# Survey of electron affinity, minimum direct gap and ionisation energy across films that contain oxygen

The table lists 9 films that contain oxygen with their electron affinity, minimum direct gap and ionisation energy. All values were calculated with optB88-vdW in CP2K. The structures used here come from an earlier relaxation with PBE.

```
crystal         crystal structure    film  electron affinity (eV)  minimum direct gap (eV)  ionisation energy (eV)
SiGeO4(001)                  P2_1  21.4 Å                   5.727                      2.6                   8.276
TiGe2O6(001)                   C2   5.9 Å                   5.291                      2.8                   8.059
In2Ge2O7(110)                C2/m   5.3 Å                   6.249                      1.6                   7.744
ZrHfO4(100)                 I-4m2   4.0 Å                   3.152                      4.4                   7.358
Ta2O5(010)                   Cmmm  13.1 Å                   4.907                      2.1                   5.881
Cu3AuSO(11-20)                R3m  13.1 Å                   4.484                      1.0                   5.415
TiWO4(001)                 P2_1/c   9.9 Å                   5.044                      0.6                   5.284
Na6PbO5(100)                 I4mm   7.8 Å                   3.775                      0.2                   3.921
BaSrO2(110)                P4/mmm  13.6 Å                   1.453                      1.9                   3.371
```

- The minimum direct gap spans a range from 0.2 eV for Na6PbO5(100) to 4.4 eV for ZrHfO4(100).
- On the whole, the minimum direct gap is larger where the ionisation energy is higher. This is a tendency, not a law.
- Not every pair follows this. SiGeO4(001) has an ionisation energy of 8.276 eV, and ZrHfO4(100) one of 7.358 eV. The minimum direct gap of SiGeO4(001) is smaller, however, at 2.6 eV compared with 4.4 eV.